# Calculated outward shift of the neighbours and defect formation energy of arsenic vacancies in crystals that contain arsenic

The values in the table below are the outward shift of the neighbours and defect formation energy of 12 arsenic vacancies in crystals that contain arsenic, calculated with PBEsol using VASP.

| crystal | crystal structure | defect | mean outward shift of neighbours (Å) | defect formation energy (eV) |
|---|---|---|---|---|
| ScAsO4 | I4_1/amd | As vacancy, cell of 35 atoms | -0.478 | 7.8 |
| In3As2P | I-4m2 | As vacancy, −1.5% biaxial strain in the (001) plane, cell of 29 atoms | -0.388 | 2.2 |
| Ga6As5P | P3m1 | As vacancy (site 5 of 5), cell of 35 atoms | -0.335 | 3.0 |
| Ga2AsP | P-4m2 | As vacancy, cell of 31 atoms | -0.328 | 3.1 |
| AlAs | I-4m2 | As vacancy, −1% biaxial strain in the (001) plane, cell of 31 atoms | -0.314 | 2.9 |
| Ga3SbAsP | Imm2 | As vacancy, cell of 29 atoms | -0.243 | 3.1 |
| AlGa2AsP2 | P3m1 | As vacancy, cell of 23 atoms | -0.206 | 3.0 |
| BaZn2As2 | I4/mmm | As vacancy, cell of 24 atoms | -0.204 | 1.9 |
| RbZn4As3 | P4/mmm | As vacancy (4-fold site), cell of 31 atoms | -0.194 | 1.9 |
| Pd2As | P-62m | As vacancy (site 2 of 2), cell of 26 atoms | -0.082 | 0.5 |
| LaAs | rock salt | As vacancy, cell of 53 atoms | 0.108 | 2.9 |
| CdCoAs | P4/nmm | As vacancy, cell of 23 atoms | 0.236 | 1.5 |

- The defect formation energy ranges from 0.5 eV for the As vacancy in Pd2As up to 7.8 eV for the As vacancy in ScAsO4.
- The defect formation energy and the outward shift of the neighbours broadly run against each other here, so that a higher defect formation energy usually comes with a smaller outward shift of the neighbours.
- Not every pair fits, though. The As vacancy in Ga3SbAsP has a defect formation energy of 3.1 eV and the As vacancy in In3As2P one of 2.2 eV, so the As vacancy in Ga3SbAsP is the one with the higher defect formation energy, and still its outward shift of the neighbours of -0.243 Å is larger than the -0.388 Å of the As vacancy in In3As2P.